Calculated work function and density of states near the Fermi level of films with (001) faces

For 10 films with (001) faces, the work function and density of states near the Fermi level were calculated with RPBE. The calculations were run in GPAW 26.7.0, and the results are collected in the table. All structures had been relaxed beforehand, with PBEsol.

| crystal | crystal structure | film | work function (eV) | DOS within 0.2 eV of the Fermi level (states/eV per atom) |
|---|---|---|---|---|
| HfN(001) | rock salt | 9.0 Å | 1.98 | 0.4 |
| Hf2Ti3Si10(001) | – | 11 Å, Hf at the surface | 3.37 | 0.5 |
| NbC(001) | rock salt | 11.1 Å | 3.49 | 0.4 |
| Al2Cu(001) | Immm | 16.6 Å | 4.03 | 0.3 |
| BeAu(001) | P2_13 | 9.3 Å | 4.08 | 0.3 |
| Co(001) | – | 9 Å, Co at the surface | 4.48 | 1.1 |
| WMo2Si6(001) | Immm | 9.6 Å | 4.66 | 0.5 |
| GaAlP2(001) | Pmmn | 14.4 Å | 4.74 | 0.4 |
| Au(001) | fcc | 10.2 Å | 4.85 | 0.3 |
| NbPt2(001) | Immm | 4.2 Å | 5.28 | 1.0 |

Of all crystals in the table, HfN(001) has the smallest work function (1.98 eV) and NbPt2(001) the largest (5.28 eV). When the work function and the density of states near the Fermi level are compared across the table, no consistent relation is found.